Survey of density and volume per atom across crystals of space group C2/m

Calculations with r2SCAN+rVV10 in VASP provided the density and volume per atom of 9 crystals of space group C2/m, which are presented in the following table.

| crystal | density (g/cm³) | volume per atom (Å³) |
|---|---|---|
| PtMoTe4 | 8.546 | 25.953 |
| HfSeS | 6.705 | 23.901 |
| PtSn3S8 | 5.071 | 22.039 |
| RuSe4 | 6.519 | 21.240 |
| ZrTiC2 | 5.819 | 11.637 |
| ZrHf5N6 | 12.818 | 11.526 |
| InB2N3 | 4.759 | 10.378 |
| NaCrO2 | 4.438 | 10.007 |
| ScBN2 | 3.777 | 9.209 |

PtMoTe4 shows the largest volume per atom in the set, 25.953 Å³, while the smallest volume per atom, 9.209 Å³, is found for ScBN2. The data suggest a general tendency: where the density is higher, the volume per atom is usually larger too. ZrHf5N6 and PtSn3S8 go against this tendency. ZrHf5N6 has the higher density of the two (12.818 g/cm³ against 5.071 g/cm³). Yet its volume per atom is smaller: 11.526 Å³ against 22.039 Å³. Density equals the mean atomic mass over the volume per atom. If the mass is given in u and the volume in Å³, the quotient times 1.6605 yields g/cm³. Averaged over the 3 crystals that contain nitrogen, the volume per atom is 10.371 Å³. The remaining crystals average 19.130 Å³.